Below are 12 films with (10-10) faces. Their density of states near the Fermi level, surface energy and work function come from PBE calculations run in GPAW 26.7.0.

| crystal | crystal structure | film | DOS within 0.2 eV of the Fermi level (states/eV per atom) | surface energy (J/m²) | work function (eV) |
|---|---|---|---|---|---|
| V2AlC(10-10) | P6_3/mmc | 7.6 Å | 0.92 | 3.0 | 4.01 |
| Cu5W(10-10) | P6_322 | 7.8 Å | 0.86 | 2.0 | 4.18 |
| TaAl(10-10) | R-3m | 6.8 Å | 0.85 | 1.9 | 4.16 |
| YRe2(10-10) | P6_3/mmc | 14.1 Å | 0.76 | 2.0 | 3.18 |
| NiAuSn2(10-10) | P-3m1 | 10.9 Å | 0.61 | 0.8 | 4.33 |
| VMoN2(10-10) | P-3m1 | 4.9 Å | 0.57 | 2.0 | 4.56 |
| Co2NiSi6(10-10) | P-3m1 | 6.6 Å | 0.52 | 1.8 | 4.84 |
| ZrTi2N3(10-10) | P-3m1 | 10.7 Å | 0.48 | 2.5 | 3.99 |
| Mg5Ge(10-10) | R32 | 7.8 Å | 0.42 | 0.6 | 3.54 |
| Ta2VC3(10-10) | P-3m1 | 5.4 Å | 0.41 | 3.2 | 4.20 |
| TaNb2C3(10-10) | P-3m1 | 11.0 Å | 0.39 | 3.1 | 4.06 |
| Ta2NbC3(10-10) | P-3m1 | 13.7 Å | 0.31 | 3.3 | 4.18 |

The work functions do not follow the densities of states near the Fermi level in any clear way in these data. The work function is largest for Co2NiSi6(10-10) (4.84 eV) and smallest for YRe2(10-10) (3.18 eV).